I ran PBEsol calculations in VASP 6.6.1 for 10 crystals that contain tin. The table gives their Debye temperature and volume per atom. The mean atomic mass was not calculated. It is read off from the formula of each crystal.

<table>
<tr><th>crystal</th><th>elastic Debye temperature (K)</th><th>mean atomic mass (u)</th><th>volume per atom (Å³)</th></tr>
<tr><td>BeAg2SnS4 (I-42m)</td><td>264.44</td><td>59.0</td><td>20.497</td></tr>
<tr><td>GeSn3S4 (R3m)</td><td>225.40</td><td>69.6</td><td>23.263</td></tr>
<tr><td>Hg2GeSnAs4 (I-4)</td><td>215.36</td><td>111.5</td><td>26.695</td></tr>
<tr><td>SnSe2 (Pbca)</td><td>88.16</td><td>92.2</td><td>28.298</td></tr>
<tr><td>K2HgSnTe4 (I-42m)</td><td>134.20</td><td>113.5</td><td>33.129</td></tr>
<tr><td>AuPdSnSb (P3m1)</td><td>203.25</td><td>136.0</td><td>21.295</td></tr>
<tr><td>SrGaSnH (P3m1)</td><td>296.38</td><td>69.3</td><td>21.282</td></tr>
<tr><td>Si6SnC5 (P31m)</td><td>766.03</td><td>28.9</td><td>12.546</td></tr>
<tr><td>Ba2TaSnO6 (Fm-3m)</td><td>406.12</td><td>67.0</td><td>14.920</td></tr>
<tr><td>Sn3PbF8 (Pm-3m)</td><td>256.41</td><td>59.6</td><td>16.428</td></tr>
</table>

Debye temperature and volume per atom mostly move in opposite directions. Where the Debye temperature is higher, the volume per atom is usually smaller. SrGaSnH is one case that doesn't fit. Its Debye temperature of 296.38 K is higher than the 256.41 K of Sn3PbF8. Its volume per atom of 21.282 Å³ is larger than the 16.428 Å³ of Sn3PbF8. For Debye temperature, Si6SnC5 is at the top with 766.03 K. SnSe2 is at the bottom with 88.16 K.